### Values of formation energy and mean nearest-neighbour distance in crystals of three elements

We computed the formation energy and mean nearest-neighbour distance of 9 crystals of three elements at the PBEsol level in GPAW, and the table gathers the values. The mean atomic mass listed alongside is simply derived from each formula.

```
crystal           formation energy (eV/atom)  mean atomic mass (u)  mean nearest-neighbour distance (Å)
InAgBr2 (R3m)                          -0.46                 95.62                                 2.75
ScNbGe4 (F222)                         -0.50                 71.40                                 2.67
LaMg2Ge2 (P-3m1)                       -0.48                 66.56                                 2.80
WMoSi4 (P2_1/m)                        -0.52                 65.36                                 2.59
Si14SnPb (P-42m)                        0.12                 44.94                                 2.40
YGaO3 (P6_3/mmc)                       -2.80                 41.33                                 2.01
K5Na3S4 (P-43m)                        -1.04                 32.73                                 3.03
MgCuO2 (P-6m2)                         -1.59                 29.96                                 2.01
MgSeO4 (Cmcm)                          -1.46                 27.88                                 1.72
```

Of all the entries, Si14SnPb reaches the highest formation energy (0.12 eV/atom), while YGaO3 has the lowest formation energy (-2.80 eV/atom). Crystals with a higher formation energy mostly show a higher mean atomic mass too, although not every pair need follow this. The trend does not hold for Si14SnPb and ScNbGe4. Although the formation energy of Si14SnPb is higher (0.12 eV/atom versus -0.50 eV/atom), its mean atomic mass (44.94 u) is lower than that of ScNbGe4 (71.40 u). MgSeO4 and YGaO3 form a further exception. At -1.46 eV/atom, MgSeO4 has a higher formation energy than YGaO3, which reaches -2.80 eV/atom. Its mean atomic mass, however, is lower than that of YGaO3, with 27.88 u against 41.33 u. Of the crystals listed, 3 contain oxygen. Their formation energy averages -1.95 eV/atom, against -0.48 eV/atom for the remaining ones.